Computed formation energy and lattice parameter a across crystals of space group Fm-3m that contain oxygen

Here you will find 10 crystals of space group Fm-3m that contain oxygen with their formation energy and lattice parameter a, each value calculated using PBE+U as implemented in VASP.

```
crystal    formation energy (eV/atom)  a (Å)
Hf3CoO4F6                       -3.61  10.73
Sr2LuVO6                        -3.23   8.11
Ba2ErVO6                        -3.23   8.29
Sr2HfMnO6                       -3.16   7.96
Sr2ZrMnO6                       -3.12   8.00
Sr2TiMnO6                       -3.03   7.79
Ba2CrSbO6                       -2.63   8.16
Sr2CrAsO6                       -2.57   7.77
Ba2NiSbO6                       -2.27   8.25
Co6NiO8                         -1.21   8.47
```

If you sort the entries by lattice parameter a, the formation energy does not follow any clear pattern. The highest formation energy in the table belongs to Co6NiO8, at -1.21 eV/atom. At the other end, Hf3CoO4F6 has the lowest formation energy, at -3.61 eV/atom.